The table lists the volume per atom, density of states near the Fermi level and net spin moment per atom of 10 crystals of space group P-3m1. All values were calculated with rVV10 in VASP 6.6.1.

| crystal | volume per atom (Å³) | DOS within 0.2 eV of the Fermi level (states/eV per atom) | net moment per atom (μB) |
|---|---|---|---|
| FeCo2 | 11.3 | 1.040 | 1.9 |
| FePd2 | 14.8 | 0.835 | 1.2 |
| FePt2 | 15.2 | 0.828 | 1.2 |
| TiVS4 | 18.7 | 0.329 | 0.2 |
| HfVS4 | 20.4 | 0.326 | 0.2 |
| ZrVS4 | 20.5 | 0.353 | 0.2 |
| CrGa2S4 | 20.8 | 0.564 | 0.5 |
| VSnS4 | 20.9 | 0.400 | 0.2 |
| ReSnSe2S2 | 22.5 | 0.558 | 0.1 |
| ReTeSe | 24.4 | 0.822 | 0.2 |

Of all the crystals, FeCo2 has the highest density of states near the Fermi level. It is 1.040 states/eV per atom. At the other end stands HfVS4, with 0.326 states/eV per atom. As a rule, the net spin moment per atom is larger in the crystals whose density of states near the Fermi level is higher. The rule is not strict. Compare ReSnSe2S2 and TiVS4. The density of states near the Fermi level is higher for ReSnSe2S2, 0.558 states/eV per atom against 0.329 states/eV per atom. Still, the net spin moment per atom of ReSnSe2S2 is smaller, 0.1 μB against 0.2 μB. Consider TiVS4 0.329 states/eV per atom, ZrVS4 0.353 states/eV per atom, HfVS4 0.326 states/eV per atom. Only one element is replaced, each time by the next one down the group. The density of states near the Fermi level neither rises nor falls all the way.